Calculations with WC in GPAW gave the distance to the site's neighbours and density of states near the Fermi level of 6 point defects in crystals that contain tantalum, which are listed in the table.

| crystal | crystal structure | defect | mean distance to neighbours (Å) | DOS within 0.4 eV of the Fermi level (states/eV per atom) |
|---|---|---|---|---|
| ScTaMo4 | F-43m | 25% W | 2.64 | 0.536 |
| TaWMo2P4 | Pmm2 | 25% B | 2.36 | 0.405 |
| TiTa3W2N6 | P3m1 | 16.7% P | 2.44 | 0.393 |
| TaWO4 | Cmmm | 12.5% Br | 2.60 | 0.360 |
| TiTaSi2Ge2 | C2 | 25% In | 2.84 | 0.303 |
| Ta2NbN3 | P-62c | 25% V | 2.11 | 0.166 |

The distance to the site's neighbours was largest for TiTaSi2Ge2 with 25% In, with 2.84 Å, and smallest for Ta2NbN3 with 25% V, with 2.11 Å. The distance to the site's neighbours and the density of states near the Fermi level showed no evident connection across these crystals.